Crystals of space group R32: maximum atomic spin moment and density

Calculations with PBEsol in VASP gave the maximum atomic spin moment and density of the 13 crystals of space group R32 listed here.

\begin{tabular}{lrr}
\hline
crystal & max. spin moment of an atom (μB) & density (g/cm³) \\
\hline
CrFeO3 & 3.502 & 5.460 \\
LaFe2SbO6 & 2.622 & 7.044 \\
PrSc3B4O12 & 1.896 & 3.871 \\
TiAl2BiO6 & 0.912 & 6.717 \\
LaRu2SbO6 & 0.715 & 7.849 \\
LaFe2PbO6 & 2.685 & 8.242 \\
VGaO3 & 1.826 & 5.704 \\
Fe4Se3S3 & 0.649 & 6.356 \\
SrTiFe2O6 & 2.589 & 5.461 \\
NdLu2YO6 & 2.824 & 8.225 \\
CrGaO3 & 2.647 & 5.864 \\
BaHfFe2O6 & 2.654 & 7.817 \\
LaSc2TiO6 & 0.846 & 5.019 \\
\hline
\end{tabular}

LaFe2PbO6 showed the highest density in the table (8.242 g/cm³), while the lowest density, 3.871 g/cm³, was found for PrSc3B4O12. Sorting the crystals by maximum atomic spin moment left their values of density without any clear pattern. The maximum atomic spin moment was almost equal for LaFe2PbO6 (2.685 μB) and CrGaO3 (2.647 μB), whereas the density was distinctly different (8.242 g/cm³ and 5.864 g/cm³).